## Calculated density of states near the Fermi level, maximum atomic spin moment, change in volume per atom and distance to the site's neighbours for point defects in crystals that contain nickel

Let's start with the table. It holds the density of states near the Fermi level, maximum atomic spin moment, change in volume per atom and distance to the site's neighbours of 11 point defects in crystals that contain nickel, all computed with PBEsol in the unnamed code.

```
crystal    crystal structure                      defect  DOS within 0.4 eV of the Fermi level (states/eV per atom)  max. spin moment of an atom (μB)  change in volume (%)  mean distance to neighbours (Å)
Sc5Co4Ni              P4/mmm  Zn-doped, cell of 40 atoms                                                      0.594                              0.53                   1.2                           2.7331
Fe5Ni4Pt              P4/mmm                      10% Mn                                                      0.890                              2.83                   0.5                           2.5157
FeNi2Ge               P4/mmm                    12.5% Bi                                                      0.895                              2.12                   2.8                           2.6279
Al4CoNi3               Im-3m  Sn-doped, cell of 32 atoms                                                      0.545                              0.40                   1.9                           2.5469
NiGe                    Pnma                      25% Fe                                                      0.379                              0.83                  −0.6                           2.5431
Ni5Pd3                    Pm                    8.33% Co                                                      1.581                              2.00                  −1.2                           2.5915
FeNi                  P4/mmm  Pt-doped, cell of 32 atoms                                                      0.807                              2.63                   1.6                           2.5285
Fe5Co2Ni3               P2/m                      10% Pt                                                      0.975                              2.63                   2.6                           2.5187
FeNiPt2               P4/mmm                    12.5% Co                                                      0.990                              3.17                  −0.3                           2.6484
Fe2CoNi2              I4/mmm  Ag-doped, cell of 25 atoms                                                      1.115                              2.52                   2.6                           2.5632
Co3NiB2                 Cmmm                    5.56% Pt                                                      0.977                              0.98                   1.9                           2.5075
```

In this table there is no clear connection between the change in volume per atom and the distance to the site's neighbours. The change in volume per atom is largest for FeNi2Ge with 12.5% Bi (2.8 %) and smallest for Ni5Pd3 with 8.33% Co (−1.2 %).